Listed below are 11 crystals that contain oxygen together with their mean nearest-neighbour distance and band gap. These values were obtained from calculations with PBEsol performed in VASP 6.6.1. As is usual for PBEsol, the calculated band gaps were expected to lie below measured values. These results did not settle which of the crystals could actually be made. Some of them were purely hypothetical.

| crystal | structure | mean nearest-neighbour distance (Å) | band gap (eV) |
|---|---|---|---|
| NaAlH2CO5 | Imma | 1.341 | 5.14 |
| Re3MoO12 | Pmmm | 1.876 | 0.00 |
| RbNb2O5 | Cmmm | 2.100 | 0.00 |
| Ca2TaGaO6 | I4/m | 2.058 | 4.32 |
| Mg2GeTe2O2 | Cm | 2.098 | 0.00 |
| GeSeO | P2_13 | 2.178 | 0.00 |
| Hf3SnO8 | P4/mmm | 2.179 | 1.71 |
| ThO2 | rutile | 2.313 | 4.11 |
| ZrSnO4 | Pmmm | 2.082 | 1.86 |
| HfWN2O2 | C2/m | 1.934 | 1.11 |
| La4Fe3O10 | I4/mmm | 2.079 | 0.00 |

Ordering the crystals by band gap did not bring their mean nearest-neighbour distance into any evident pattern. The largest mean nearest-neighbour distance in the table was found for ThO2 (2.313 Å), the smallest for NaAlH2CO5 (1.341 Å).